Table of substitution energy and distance to the site's neighbours for point defects in crystals that contain indium

The table below covers 10 point defects in crystals that contain indium. For each one it gives the substitution energy and distance to the site's neighbours as I computed them with PBEsol in the unnamed plane-wave code.

| crystal | crystal structure | defect | substitution energy (eV) | mean distance to neighbours (Å) |
|---|---|---|---|---|
| Sc5InN6 | C2/m | C-doped, cell of 24 atoms | 3.854 | 2.27 |
| GaInO3 | Cm | Hg-doped, cell of 30 atoms | 4.636 | 2.27 |
| In2FeS4 | spinel | Se-doped, cell of 28 atoms | 0.311 | 2.39 |
| In3AgP2Se2 | P-4m2 | Si-doped, cell of 32 atoms | 1.343 | 2.54 |
| In4SbAs2P | P3m1 | Ge-doped, cell of 32 atoms | 0.761 | 2.60 |
| GaIn2AsN2 | Imm2 | Se-doped, cell of 30 atoms | −0.982 | 2.66 |
| In4CuAg3Te8 | P-4 | Ge-doped, cell of 32 atoms | 1.138 | 2.76 |
| In7Pd3 | Im-3m | Pt-doped, cell of 40 atoms | −0.094 | 2.79 |
| In3Au2Sn | R3m | Cd-doped, cell of 24 atoms | 0.000 | 2.85 |
| Sc6InCd | P-6m2 | Zr-doped, cell of 24 atoms | 0.185 | 3.14 |

Of all the entries, Hg-doped GaInO3 comes out with the highest substitution energy (4.636 eV), while the lowest substitution energy belongs to Se-doped GaIn2AsN2 (−0.982 eV). I see a tendency for a higher substitution energy to come with a smaller distance to the site's neighbours, with a few entries that don't follow it. It doesn't hold for every pair. For Zr-doped Sc6InCd I get a substitution energy of 0.185 eV and a distance to the site's neighbours of 3.14 Å, for Se-doped GaIn2AsN2 a substitution energy of −0.982 eV and a distance to the site's neighbours of 2.66 Å, so Zr-doped Sc6InCd has the higher substitution energy but its distance to the site's neighbours is larger. Ge-doped In4CuAg3Te8 and Se-doped In2FeS4 break the trend as well. Ge-doped In4CuAg3Te8 has the higher substitution energy of the two (1.138 eV vs. 0.311 eV), but its distance to the site's neighbours of 2.76 Å is larger than the 2.39 Å I get for Se-doped In2FeS4.

Each defect is neutral, and its energy assumes atoms are exchanged with the pure elements.